Calculations with r2SCAN in the unnamed code supplied the formation energy, density, density of states near the Fermi level and mean nearest-neighbour distance shown for the 8 crystals that contain iridium in this table.

| crystal | structure | formation energy (eV/atom) | density (g/cm³) | DOS within 0.2 eV of the Fermi level (states/eV per atom) | mean nearest-neighbour distance (Å) |
|---|---|---|---|---|---|
| LaIr3B2 | P6/mmm | -0.704 | 14.69 | 0.33 | 2.3765 |
| Hf2Pt3Ir3B2 | P4mm | -0.663 | 17.29 | 0.36 | 2.2163 |
| Zr2Ir | I4/mcm | -0.739 | 10.18 | 0.97 | 2.8046 |
| Al6Cu3Ir | P3m1 | -0.448 | 6.06 | 0.16 | 2.4633 |
| HfIrSi | P-62m | -1.129 | 14.12 | 0.40 | 2.5581 |
| Y4Zn2CuIr | R-3m | -0.512 | 7.22 | 0.49 | 2.9929 |
| NiIr2Si6 | I4/mmm | -0.490 | 7.78 | 0.25 | 2.3989 |
| Pt6RhIr | P-6m2 | 0.105 | 20.21 | 1.75 | 2.7153 |

No crystal here exceeds Y4Zn2CuIr in mean nearest-neighbour distance, and none falls below Hf2Pt3Ir3B2, whose value of 2.2163 Å compares with 2.9929 Å for Y4Zn2CuIr. Crystals with a larger mean nearest-neighbour distance tend to have a higher density of states near the Fermi level as well, though the trend is not strict. Among the crystals that break the pattern are Al6Cu3Ir and Hf2Pt3Ir3B2, where a larger mean nearest-neighbour distance for Al6Cu3Ir (2.4633 Å against 2.2163 Å) goes with a lower density of states near the Fermi level (0.16 states/eV per atom against 0.36 states/eV per atom).